The table lists mean nearest-neighbour distance and density for 10 crystals that contain lithium. All values were calculated with PET-OMAD-S in UPET.

\begin{tabular}{lrrr}
\hline
crystal & structure & mean nearest-neighbour distance (Å) & density (g/cm³) \\
\hline
NaLi3 & Fm-3m & 3.16 & 0.75 \\
NaLiC2 & C2 & 1.79 & 1.49 \\
Li2S & Pnma & 2.41 & 1.81 \\
LiGaS2 & Pmmm & 2.39 & 2.75 \\
CaLiAlF6 & P-31c & 1.89 & 2.99 \\
Li2Cu & R3m & 2.59 & 3.11 \\
LiBr & NiAs type & 2.70 & 3.65 \\
LiAgS & Cmcm & 2.40 & 4.56 \\
Li2Zn3Te4 & P-43m & 2.66 & 5.12 \\
Li2GaIr & F-43m & 2.56 & 8.85 \\
\hline
\end{tabular}

The mean nearest-neighbour distance and the density of these crystals vary independently, as far as the table shows. Of all entries, NaLi3 has the largest mean nearest-neighbour distance (3.16 Å) and NaLiC2 the smallest (1.79 Å).